## Crystals of two elements: volume per atom and density of states near the Fermi level

Here are calculated volume per atom and density of states near the Fermi level for 12 crystals of two elements. The calculations were done with MS2 in VASP 6.6.1. The mean atomic mass is not a calculated result. It follows from the formula.

| crystal | volume per atom (Å³) | mean atomic mass (u) | DOS within 0.2 eV of the Fermi level (states/eV per atom) |
|---|---|---|---|
| YAs (rock salt) | 24.42 | 81.91 | 0.095 |
| PtSi (P4/nmm) | 14.24 | 111.58 | 0.122 |
| NiAs (NiAs type) | 13.73 | 66.81 | 0.460 |
| VIr3 (Cu3Au type) | 13.62 | 156.90 | 0.476 |
| Ta3Rh (Pm-3n) | 16.68 | 161.44 | 0.489 |
| W3Mo2 (Fmmm) | 15.67 | 148.68 | 0.501 |
| Ta3Mo5 (Pmmm) | 16.22 | 127.82 | 0.536 |
| LaSe (rock salt) | 27.87 | 108.94 | 0.580 |
| TaP (rock salt) | 15.88 | 105.96 | 0.649 |
| SrIr2 (cubic Laves) | 18.71 | 157.35 | 0.998 |
| V3Pb (Pm-3n) | 15.33 | 90.01 | 1.232 |
| ZrZn2 (cubic Laves) | 16.19 | 73.99 | 1.260 |

Of all entries, LaSe has the largest volume per atom, at 27.87 Å³, and VIr3 has the smallest, at 13.62 Å³. Knowing the density of states near the Fermi level of a crystal here tells you little about its volume per atom.